For 7 films that contain titanium, the work function, surface energy and mean nearest-neighbour distance listed here were calculated with PBEsol, using VASP.

<table>
<tr><th>crystal</th><th>crystal structure</th><th>film</th><th>work function (eV)</th><th>surface energy (J/m²)</th><th>mean nearest-neighbour distance (Å)</th></tr>
<tr><td>Ti3MoN2(010)</td><td>Imm2</td><td>4.1 Å</td><td>3.348</td><td>2.05</td><td>2.0016</td></tr>
<tr><td>TiTe2(001)</td><td>Fd-3m</td><td>5.4 Å</td><td>4.899</td><td>0.42</td><td>2.6266</td></tr>
<tr><td>TiNiSi(100)</td><td>Pnma</td><td>9.1 Å</td><td>4.755</td><td>2.95</td><td>2.3556</td></tr>
<tr><td>TiNbSi4(110)</td><td>F222</td><td>6.2 Å</td><td>4.230</td><td>2.68</td><td>2.4453</td></tr>
<tr><td>TiMo2(001)</td><td>Fmmm</td><td>13.1 Å</td><td>4.868</td><td>2.88</td><td>2.6283</td></tr>
<tr><td>YTi2S4I(101)</td><td>P4/mmm</td><td>4.1 Å</td><td>4.613</td><td>0.34</td><td>2.3928</td></tr>
<tr><td>Ti2NO(11-20)</td><td>R-3m</td><td>4.5 Å</td><td>3.360</td><td>2.54</td><td>2.0119</td></tr>
</table>

At the top of the range in mean nearest-neighbour distance stands TiMo2(001) with 2.6283 Å, while Ti3MoN2(010), with 2.0016 Å, sits at the bottom. A larger mean nearest-neighbour distance is, for the most part, accompanied by a larger work function. For TiNbSi4(110), the mean nearest-neighbour distance of 2.4453 Å exceeds the 2.3556 Å of TiNiSi(100), yet its work function is smaller, 4.230 eV against 4.755 eV, contrary to the trend.